Calculated mean nearest-neighbour distance and formation energy of crystals that contain antimony

This table gives mean nearest-neighbour distance and formation energy for 13 crystals that contain antimony. None of these values are measured. They come from PW91 calculations carried out in SIESTA 5.4.2. Unlike the other columns, the mean atomic mass follows from the chemical formula and needs no calculation.

| crystal | structure | mean nearest-neighbour distance (Å) | formation energy (eV/atom) | mean atomic mass (u) |
|---|---|---|---|---|
| BaReBiSb | I4/mmm | 3.0489 | 0.0129 | 163.6 |
| TaNbSb2 | Imm2 | 2.8177 | 0.0241 | 129.3 |
| GaIn2Sb3 | Imm2 | 2.7667 | −0.1413 | 110.8 |
| AlGaInSb3 | Imm2 | 2.7418 | −0.1683 | 96.1 |
| Sr3Zn6SbAs5 | P31m | 2.7014 | −0.6476 | 76.8 |
| In5Sb4N | R3m | 2.6769 | 0.0815 | 107.5 |
| In3SbAsP | Pm | 2.6721 | −0.1697 | 95.4 |
| Al4Ga3Sb5As2 | R3m | 2.6186 | −0.2355 | 76.8 |
| Ga7Sb4P3 | R3m | 2.5181 | −0.2026 | 76.3 |
| Ga8SbP5N2 | R3m | 2.2612 | −0.2188 | 53.9 |
| Sc5Sb2N7 | I-4m2 | 2.1584 | −1.0792 | 40.5 |
| LiCr4SbO8 | I-4m2 | 2.0239 | −2.0015 | 33.2 |
| Y2TaSbO8 | P2 | 2.0167 | −2.9499 | 50.7 |

Crystals with a higher mean atomic mass mostly have a larger mean nearest-neighbour distance as well, though this is a tendency and not a strict rule. In3SbAsP and Sr3Zn6SbAs5 go against this trend. In3SbAsP has the higher mean atomic mass of the two (95.4 u against 76.8 u), yet its mean nearest-neighbour distance (2.6721 Å) is smaller than that of Sr3Zn6SbAs5 (2.7014 Å). The mean nearest-neighbour distance ranges from 2.0167 Å for Y2TaSbO8 to 3.0489 Å for BaReBiSb.